The table lists shear modulus, bulk modulus and elastic constant C44 for 10 crystals of two elements. All values were calculated with WC in SIESTA 5.4.2.

```
crystal               shear modulus (GPa)  bulk modulus (GPa)  C44 (GPa)
Li2Zn (P6/mmm)                       23.2                36.2      12.42
MgZr (CsCl type)                     31.7                77.1      66.44
SnO (rock salt)                      30.9               111.7      42.72
ScS (rock salt)                      61.1               115.1      36.71
Ga2Pt (antifluorite)                 18.8               118.2      21.17
TiZn3 (Cu3Au type)                   56.2               122.4      95.70
Zn3Au (P-6m2)                        44.7               125.0      52.69
InPt3 (Cu3Au type)                   70.8               218.0      90.47
SiC (wurtzite)                      186.8               218.9     154.02
TiC (rock salt)                     191.4               267.6     177.61
```

The shear modulus and the bulk modulus tend to increase together in this table. The tendency does not hold for MgZr and Ga2Pt. Here MgZr has the higher shear modulus, 31.7 GPa against 18.8 GPa, but a lower bulk modulus, 77.1 GPa against 118.2 GPa. The 3 crystals that contain zinc have a mean bulk modulus of 94.5 GPa. The others have a mean of 160.9 GPa. TiC has the highest bulk modulus in the table, at 267.6 GPa. Li2Zn has the lowest, at 36.2 GPa.